## Results for crystals of four elements: effective electron mass, band gap and effective hole mass

Calculations were carried out with ABINIT at the LDA level for 8 crystals of four elements. The effective electron mass, band gap and effective hole mass obtained are listed below. The geometries used were obtained from a preceding relaxation with PBE.

| crystal | structure | electron mass (mₑ) | band gap (eV) | hole mass (mₑ) |
|---|---|---|---|---|
| AlInAsP | Pmm2 | 0.07 | 0.7 | 0.1 |
| NaLiV2O4 | P-3m1 | 1.30 | 0.8 | 0.9 |
| NaLiNb2O4 | P-3m1 | 1.18 | 1.5 | 0.7 |
| CsPbBr2Cl | P4/mmm | 0.22 | 1.7 | 0.2 |
| ZrHfPb2O6 | P4mm | 0.33 | 2.2 | 0.6 |
| RbMg2AgF6 | P4/mmm | 0.61 | 2.9 | 3.0 |
| CsRbMg2Cl6 | P-6m2 | 0.37 | 4.6 | 2.0 |
| CsRbCl2O6 | R3m | 1.69 | 5.2 | 4.1 |

- Where the band gap is larger, the effective hole mass is mostly larger too.
- CsPbBr2Cl goes against this: its band gap is larger than that of NaLiV2O4 (1.7 eV against 0.8 eV), yet its effective hole mass is smaller (0.2 mₑ against 0.9 mₑ).
- The mean band gap is 4.2 eV for the 3 crystals that contain rubidium and 1.4 eV for those that do not.
- The extremes of the band gap are given by CsRbCl2O6 with 5.2 eV at the upper end and by AlInAsP with 0.7 eV at the lower end.

Calculations of this kind do not establish that every crystal listed can be made. Some of them exist only on paper.